Below you'll find maximum atomic spin moment and maximum gap near the Fermi level for 7 point defects in crystals that contain lithium. These are calculated values (SCAN, run in VASP). The atomic positions and cells were relaxed with PBEsol first, and the calculations here were run on those structures.

| crystal | crystal structure | defect | max. spin moment of an atom (μB) | max. gap near the Fermi level (eV) |
|---|---|---|---|---|
| Li2TaNbO6 | R3 | Li vacancy (site 2 of 2), cell of 39 atoms | 0.1 | 3.6 |
| Li2AlFeO4 | Pmn2_1 | S-doped, cell of 32 atoms | 4.1 | 1.8 |
| Li2H2SeO5 | P2_1 | 10% N | 0.6 | 1.9 |
| LiTaO3 | R3c | Ta-on-Li antisite, cell of 40 atoms | 0.7 | 2.9 |
| Li8PbO6 | R-3 | Li interstitial, cell of 31 atoms | 0.2 | 2.8 |
| LiAlO2 | R-3m | 25% Cd, +1% biaxial strain in the (0001) plane | 0.1 | 4.7 |
| Li2WO4 | spinel | Ta-doped, cell of 28 atoms | 0.2 | 4.7 |

The maximum atomic spin moment and the maximum gap near the Fermi level tend to move in opposite directions here. Where the maximum atomic spin moment is larger, the maximum gap near the Fermi level is usually smaller. One exception is Ta-doped Li2WO4 compared with the Li vacancy in Li2TaNbO6: the maximum atomic spin moment of Ta-doped Li2WO4 is larger (0.2 μB against 0.1 μB), but its maximum gap near the Fermi level is larger, at 4.7 eV against 3.6 eV.